Crystals that contain sulfur compared by densities of states near the Fermi level

For 15 crystals that contain sulfur, the table gives densities of states near the Fermi level. The values come from HSE06 calculations that I run in the unnamed plane-wave code. Unlike the other columns, the mean atomic mass follows directly from the formula.

```
crystal     structure  mean atomic mass (u)  DOS within 0.2 eV of the Fermi level (states/eV per atom)
CdPbS2         P4/mmm                  95.9                                                      0.072
NiS         NiAs type                  45.4                                                      0.487
TiS         NiAs type                  40.0                                                      0.350
CoNiS2           R-3m                  45.4                                                      0.049
CrS         NiAs type                  42.0                                                      0.272
Sc3Sb2S         P-3m1                  68.4                                                      0.273
IrS2           rutile                  85.4                                                      0.711
Ti2S         P6_3/mmc                  42.6                                                      0.419
VS          NiAs type                  41.5                                                      0.597
TaS         NiAs type                 106.5                                                      0.468
NbS         NiAs type                  62.5                                                      0.520
Ba2SrRuS6         R-3                  65.6                                                      0.279
ZrS         rock salt                  61.6                                                      0.535
FeCu3Se2S2       Cmm2                  58.6                                                      0.293
NbS           WC type                  62.5                                                      0.513
```

The density of states near the Fermi level is highest for IrS2, at 0.711 states/eV per atom, and lowest for CoNiS2, at 0.049 states/eV per atom. Sorting by density of states near the Fermi level does not bring the mean atomic mass into any clear order in this set. With one element going down a group (VS 0.597 states/eV per atom, NbS (NiAs type) 0.520 states/eV per atom, TaS 0.468 states/eV per atom), the density of states near the Fermi level falls step by step.